Results for crystals that contain oxygen: band gaps

For this report I calculated the band gaps of 14 crystals that contain oxygen with TPSS, using VASP 6.6.1, and the results are collected in the table. The crystal structures used here had already been relaxed with r2SCAN. Unlike the other columns, the mean atomic mass comes from the formula and not from the calculations.

| crystal | structure | mean atomic mass (u) | band gap (eV) |
|---|---|---|---|
| MgZnO2 | R-3m | 30.42 | 2.70 |
| YTaO4 | P-4m2 | 55.64 | 2.47 |
| NbAsO4 | P-1 | 38.64 | 2.34 |
| SnO2 | P6_222 | 50.24 | 2.21 |
| Hf2N2O | I4/mmm | 80.20 | 2.00 |
| SrAl2SnO6 | R32 | 35.63 | 0.85 |
| Ca2SnPbO6 | P4/mmm | 50.21 | 0.38 |
| CuWO4 | P-1 | 51.90 | 0.26 |
| ZrHfNb2O8 | P2 | 48.63 | 0.00 |
| TaPb2BiO6 | P4/mmm | 90.03 | 0.00 |
| LiNiO2 | R-3m | 24.41 | 0.00 |
| Sr2VO4 | I4/mmm | 41.45 | 0.00 |
| Cr2TlBiO6 | Pmm2 | 61.33 | 0.00 |
| Sr2TaFeO6 | P4/mmm | 50.80 | 0.00 |

I found that SnO2 and Ca2SnPbO6 are very close in mean atomic mass, with 50.24 u and 50.21 u, while the band gap is 2.21 eV for the first and 0.38 eV for the second. For these crystals, knowing the mean atomic mass does not tell me much about the band gap.